Crystals that contain zirconium: formation energies

The following table contains calculated values: the formation energies of 12 crystals that contain zirconium, obtained with MS-B86bl in VASP. The mean atomic mass is not a result of the calculations. It follows directly from the chemical formula.

| crystal | structure | mean atomic mass (u) | formation energy (eV/atom) |
|---|---|---|---|
| Ba2ZrTiO6 | Fm-3m | 50.97 | -3.14 |
| ZrHfAl4 | F-43m | 62.94 | -0.49 |
| ZrP | P6_3/mmc | 61.10 | -1.43 |
| Sr2ZrHfO6 | I4/m | 54.09 | -3.25 |
| ZrZnNi4 | F-43m | 65.23 | -0.42 |
| ZrCo | CsCl type | 75.08 | -0.42 |
| ZrNi4Cu | F-43m | 64.92 | -0.36 |
| ZrInNi4 | F-43m | 73.47 | -0.40 |
| Zr2AlN | R-3m | 55.86 | -1.04 |
| SrZrO3 | I4/mcm | 45.37 | -3.22 |
| ZrNiGe | P6_3mc | 74.18 | -0.85 |
| ZrNi4Sn | F-43m | 74.12 | -0.42 |

A tendency can be seen in the table: a higher formation energy mostly comes with a higher mean atomic mass. Compare ZrNi4Cu with ZrNiGe. The formation energy is higher for ZrNi4Cu (-0.36 eV/atom, against -0.85 eV/atom), while the mean atomic mass of ZrNi4Cu is lower (64.92 u, against 74.18 u). Of the crystals in the table, 3 contain oxygen. Their mean formation energy is -3.20 eV/atom, and that of the others -0.65 eV/atom.